Calculated formation energy and mean nearest-neighbour distance of crystals of three elements

The following table covers 8 crystals of three elements. Their formation energy and mean nearest-neighbour distance are not measured values but results of PET-OMat-S calculations that I carried out with UPET 0.3.1.

```
crystal   structure  formation energy (eV/atom)  mean nearest-neighbour distance (Å)
LiZnSb       P6_3mc                       −0.37                                2.755
MnCoPt2        Pmmm                       −0.23                                2.681
CrAlMo         I4mm                       −0.11                                2.569
FeCoSb4        P2/m                       −0.09                                2.558
Fe2NiAg        P3m1                        0.26                                2.550
Al6CoRu3       P3m1                       −0.42                                2.488
ScWC2      P6_3/mmc                       −0.47                                2.210
Ga2In5N7        R3m                       −0.06                                2.087
```

In this table, the mean nearest-neighbour distance and the formation energy show no clear relation to each other. A similar mean nearest-neighbour distance need not mean a similar formation energy. CrAlMo and Fe2NiAg have mean nearest-neighbour distances of 2.569 Å and 2.550 Å, but formation energies of −0.11 eV/atom and 0.26 eV/atom. At 0.26 eV/atom, the formation energy of Fe2NiAg is the highest in the set. The lowest formation energy belongs to ScWC2, with −0.47 eV/atom.